## Volume per atom, Fermi velocity and band gap for a set of crystals of three elements

The volume per atom, Fermi velocity and band gap of 8 crystals of three elements were computed with WC in SIESTA. The table collects the results.

```
crystal,structure,volume per atom (Å³),mean Fermi velocity (×10⁵ m/s),band gap (eV)
SnSbF,P-6m2,20.450,6.90,0.00
LiPdSn2,Heusler,19.006,7.93,0.00
CuAu2Sn,Heusler,17.336,9.46,0.00
LiMg2Pd,Heusler,16.725,8.45,0.00
MgNi2Sn,Heusler,14.348,6.34,0.00
CuAuO2,R-3m,13.975,3.34,0.00
NiAuO2,R-3m,11.261,2.80,0.00
NiPdO2,R-3m,10.493,3.11,0.00
```

The volume per atom is largest for SnSbF and smallest for NiPdO2. In general, a larger volume per atom goes with a higher Fermi velocity, with some exceptions. For SnSbF and CuAu2Sn the order is not as expected. SnSbF has a larger volume per atom (20.450 Å³ against 17.336 Å³) and a lower Fermi velocity (6.90 ×10⁵ m/s against 9.46 ×10⁵ m/s). The 3 crystals that contain oxygen have a mean volume per atom of 11.910 Å³. The others have a mean of 17.573 Å³.